**Computed minimum optical phonon frequency and lattice parameter a of crystals of space group P4mm that contain germanium**

The values of minimum optical phonon frequency and lattice parameter a in the table come from PET-OMAD-S calculations in UPET on 7 crystals of space group P4mm that contain germanium.

| crystal | min. optical phonon at Γ (cm⁻¹) | a (Å) |
|---|---|---|
| Ti2Ge2SeS | 111.3 | 3.53 |
| Zr2Ge2SeS | 108.1 | 3.64 |
| ZrTaV2Ge2 | 95.3 | 3.62 |
| TaV2MoGe2 | 88.5 | 3.55 |
| Hf2Ge2SeS | 87.2 | 3.63 |
| KNaAl2Ge2 | 86.5 | 4.20 |
| Ge2Sn2SeS | -83.4 | 3.75 |

Crystals with a larger lattice parameter a mostly have a lower minimum optical phonon frequency. Zr2Ge2SeS and TaV2MoGe2 run against this tendency: Zr2Ge2SeS has the larger lattice parameter a of the two (3.64 Å against 3.55 Å), yet its minimum optical phonon frequency, 108.1 cm⁻¹, is higher than that of TaV2MoGe2, 88.5 cm⁻¹. The lattice parameter a in the series Ti2Ge2SeS 3.53 Å, Zr2Ge2SeS 3.64 Å, Hf2Ge2SeS 3.63 Å rises at some steps and falls at others. The lattice parameter a reaches its maximum for KNaAl2Ge2 (4.20 Å) and its minimum for Ti2Ge2SeS (3.53 Å).

We report imaginary phonon frequencies as negative values in the table. Any such value means that the structure is not stable in this form.